For 11 crystals of space group Cmmm that contain germanium I calculated the formation energy and band gap with LDA in GPAW. The results are in the table that follows. I derived the mean atomic mass from each formula. It is not an output of the calculations.

\begin{tabular}{lrrr}
\hline
crystal & mean atomic mass (u) & formation energy (eV/atom) & band gap (eV) \\
\hline
SiGeO4 & 27.45 & -2.531 & 3.21 \\
TiGeO4 & 30.75 & -2.708 & 1.22 \\
K2WGeF12 & 35.17 & -2.887 & 1.80 \\
ZrGeO4 & 37.98 & -2.839 & 1.42 \\
Ti4Si3Ge & 43.54 & -0.595 & 0.00 \\
HfGeO4 & 52.52 & -2.863 & 1.60 \\
GePbO4 & 57.30 & -1.511 & 0.00 \\
VMoGe4 & 72.90 & -0.237 & 0.00 \\
WSiGe & 94.85 & -0.208 & 0.00 \\
Hf4Si3Ge & 108.86 & -0.538 & 0.00 \\
Ta4Si3Ge & 110.09 & -0.242 & 0.00 \\
\hline
\end{tabular}

In general, a higher formation energy goes with a smaller band gap in this set, with some exceptions. I find that SiGeO4 and ZrGeO4 break the tendency. SiGeO4 has the higher formation energy (-2.531 eV/atom to -2.839 eV/atom), while its band gap, 3.21 eV, is larger than that of ZrGeO4, 1.42 eV.

Band gaps from LDA usually underestimate the measured values.